Calculated mean nearest-neighbour distance and surface energy of films that contain tantalum

Below are 8 films that contain tantalum with their mean nearest-neighbour distance and surface energy. I computed every value in the unnamed plane-wave code at the r2SCAN level.

| crystal | crystal structure | film | mean nearest-neighbour distance (Å) | surface energy (J/m²) |
|---|---|---|---|---|
| Mg2TaN3(010) | C2/m | 4.6 Å | 2.07 | 3.763 |
| Ta3WMo2(010) | Amm2 | 9.6 Å | 2.61 | 3.526 |
| TaMoN(101) | P4/nmm | 8.6 Å | 2.13 | 3.432 |
| TiTaC(11-20) | P3m1 | 9.2 Å | 2.09 | 3.182 |
| TaAlCo2(110) | Heusler | 8.3 Å | 2.49 | 2.777 |
| TaC(110) | zinc blende | 3.4 Å | 2.01 | 2.563 |
| TaCrO4(110) | I4_1md | 4.6 Å | 1.87 | 1.380 |
| YTaO4(110) | C2/c | 14.2 Å | 1.96 | 1.242 |

As a rule, the surface energy is higher where the mean nearest-neighbour distance is larger, though not in every case. This does not hold for TaAlCo2(110) and Mg2TaN3(010): TaAlCo2(110) has the larger mean nearest-neighbour distance of the two, 2.49 Å against 2.07 Å, and still the lower surface energy, 2.777 J/m² against 3.763 J/m². The surface energy ranges from 1.242 J/m² for YTaO4(110) up to 3.763 J/m² for Mg2TaN3(010).